Density of states near the Fermi level and work function across films that contain tin

Here we give the density of states near the Fermi level and work function for 6 films that contain tin. These are calculated values, obtained with revPBE in SIESTA. All calculations start from structures previously relaxed with PBEsol.

| crystal | crystal structure | film | DOS within 0.2 eV of the Fermi level (states/eV per atom) | work function (eV) |
|---|---|---|---|---|
| SrSnP(100) | P4/nmm | 8.6 Å | 0.3 | 2.90 |
| Rh2Sn(010) | Pnma | 4.2 Å | 1.0 | 4.32 |
| Cu2AgSn(100) | Pmn2_1 | 8.9 Å | 0.3 | 4.30 |
| Ga10Sn3C2(0001) | – | 12 Å, Sn at the surface | 0.5 | 4.45 |
| LaSn2(100) | Cmmm | 4.5 Å | 0.8 | 2.89 |
| VSnH(11-20) | P-6m2 | 4.9 Å | 0.7 | 3.39 |

SrSnP(100) and LaSn2(100) have nearly the same work function (2.90 eV and 2.89 eV), but their density of states near the Fermi level differs clearly: 0.3 states/eV per atom against 0.8 states/eV per atom. Set against the work function, the density of states near the Fermi level of these crystals shows no evident trend.